### Table of maximum zone-centre phonon frequency without LO shift, transverse speed of sound, density and Young's modulus for crystals of 5 elements

Calculations with PET-OMat-S, run in UPET 0.3.1, provide the maximum zone-centre phonon frequency without LO shift, transverse speed of sound, density and Young's modulus of the 14 crystals of 5 elements below.

```
crystal        structure  max. phonon at Γ, no LO shift (cm⁻¹)  transverse speed of sound (km/s)  density (g/cm³)  Young's modulus (GPa)
Ru2PbAs2H2O10       C2/m                                3140.0                              2.50             5.77                   94.6
Y4Sc2InBN8            Pm                                1651.6                              3.24             5.01                  136.6
HfZn4Si2GeN8          P1                                 840.5                              3.75             6.08                  218.0
HfTaNbVO8           Cmm2                                 786.5                              3.44             7.15                  222.1
GaB3Sb2AsP            Pm                                 618.9                              3.41             5.31                  151.5
Hf2TaNbCN3          P4mm                                 609.8                              3.38            12.39                  361.7
CdAg2SiSe2S2          C2                                 466.8                              1.79             4.90                   42.6
Nb3Ni3Si2GeSn         Pm                                 454.6                              2.69             7.35                  142.6
ZnAg2HgAs2S6          P1                                 358.8                              1.76             5.01                   40.0
TiNbAl3RhRu4        Amm2                                 331.1                              3.47             8.41                  260.6
TiNbAl3NiRu4        Amm2                                 328.9                              3.42             8.05                  243.4
GaIn3Sb2AsP           Pm                                 299.8                              2.22             5.20                   64.9
Hf2PdPtSiGe         Pmm2                                 276.8                              2.38            11.01                  164.1
CdCu2PbTeS3           Cm                                 263.0                              1.76             5.64                   47.3
```

- The table shows a tendency for the transverse speed of sound to be higher when the Young's modulus is higher.
- One exception involves Hf2TaNbCN3 and HfZn4Si2GeN8. The Young's modulus of Hf2TaNbCN3 (361.7 GPa) exceeds that of HfZn4Si2GeN8 (218.0 GPa), while its transverse speed of sound (3.38 km/s) is lower than that of HfZn4Si2GeN8 (3.75 km/s).
- Averaged over the 3 crystals that contain sulfur, the transverse speed of sound is 1.77 km/s. The remaining crystals average 3.08 km/s.